Calculated values of volume per atom and density for 8 crystals that contain vanadium follow. Method: MACE-MPA-0, program: MACE 0.3.16. The mean atomic mass is derived from the composition alone, not from the calculations.

```
crystal,volume per atom (Å³),density (g/cm³),mean atomic mass (u)
Ti3VAl2C2 (P3m1),13.341,4.24,34
ZrVSiC (R3m),13.800,5.48,46
Zr2NbVO8 (I-4),11.350,5.54,38
V3N (P-6m2),11.595,5.97,42
V7Ru (Im-3m),13.497,7.04,57
VFe3N (P4/mmm),10.920,7.07,46
Hf3VO8 (P-4m2),10.884,9.08,60
VCrW2N4 (Pmm2),9.309,11.74,66
```

Where the density is higher, the volume per atom is usually smaller. V7Ru and Zr2NbVO8 go against this: V7Ru has the higher density (7.04 g/cm³ against 5.54 g/cm³), yet its volume per atom is larger, 13.497 Å³ against 11.350 Å³. The higher density of V7Ru comes from the mass of its atoms alone. Its mean atomic mass is 57 u, compared with 38 u for Zr2NbVO8, and this more than makes up for its larger volume per atom. The volume per atom is largest for ZrVSiC at 13.800 Å³ and smallest for VCrW2N4 at 9.309 Å³. These results say nothing about whether each crystal can be made. Some exist only on paper so far.